# Volume per atom, formation energy and density of crystals of space group P2/m that contain molybdenum

For 9 crystals of space group P2/m that contain molybdenum I calculated the volume per atom, formation energy and density with PBEsol, running the calculations in VASP 6.6.1. The table lists the results.

| crystal | volume per atom (Å³) | formation energy (eV/atom) | density (g/cm³) |
|---|---|---|---|
| WMo5 | 15.419 | -0.0012 | 11.911 |
| WMo7 | 15.406 | -0.0032 | 11.526 |
| ZrHf2MoN4 | 11.091 | -1.6022 | 11.232 |
| WMo3N4 | 9.844 | -0.5825 | 11.127 |
| NiRu2Mo | 13.325 | 0.2124 | 11.115 |
| TaMo3N4 | 10.009 | -0.7723 | 10.884 |
| NbMo3N4 | 9.989 | -0.7923 | 9.077 |
| VMo3N4 | 9.479 | -0.7976 | 8.646 |
| AlMo | 15.213 | -0.0442 | 6.709 |

- I see a tendency for crystals with a larger volume per atom to have a higher formation energy too, with some exceptions.
- Compare ZrHf2MoN4 with WMo3N4. With 11.091 Å³ against 9.844 Å³, ZrHf2MoN4 has a larger volume per atom, yet its formation energy of -1.6022 eV/atom is lower than the -0.5825 eV/atom of WMo3N4.
- The mean volume per atom comes to 10.082 Å³ over the 5 crystals that contain nitrogen, and to 14.841 Å³ over all others.